Mean nearest-neighbour distance and density of crystals of three elements from calculation

The table below lists the mean nearest-neighbour distance and density of 17 crystals of three elements, calculated at the rigid-ion Morse level with LAMMPS.

```
crystal         structure  mean nearest-neighbour distance (Å)  density (g/cm³)
Ti3GeO8              P3m1                               1.7544              2.1
Si3SnO8             P-4m2                               1.6314              2.3
Ca2SiO4             P-3m1                               1.7948              3.1
Al4SiO8              C2/m                               1.7262              3.7
Mg2GeO4            spinel                               1.8437              4.2
CaZrO3   cubic perovskite                               2.2330              4.2
Si3GeO8              Imm2                               1.8218              4.6
TiMnO3                R3c                               1.9740              4.7
MgCr2O4              Cmcm                               1.9854              4.8
TiZnO3             I4/mcm                               1.9776              5.1
MnFe2O4            spinel                               2.0107              5.1
BaSr5O6             P-62m                               2.5719              5.2
Zn2NiO3              Imm2                               1.9648              5.6
Ba6GeO8             Fm-3m                               2.3346              5.6
MgSnO3               Pnma                               2.0414              5.7
SnSiO4            P-42_1m                               1.8772              5.8
BaTiO3           P6_3/mmc                               2.1253              5.8
```

The mean nearest-neighbour distance ranges from 1.6314 Å for Si3SnO8 to 2.5719 Å for BaSr5O6. Across the table, the mean nearest-neighbour distance generally follows the density: where the density is higher, the mean nearest-neighbour distance is usually larger too. This trend does not hold for every pair, however. Of SnSiO4 and CaZrO3, SnSiO4 has the higher density (5.8 g/cm³ against 4.2 g/cm³), yet its mean nearest-neighbour distance (1.8772 Å) is smaller than that of CaZrO3 (2.2330 Å).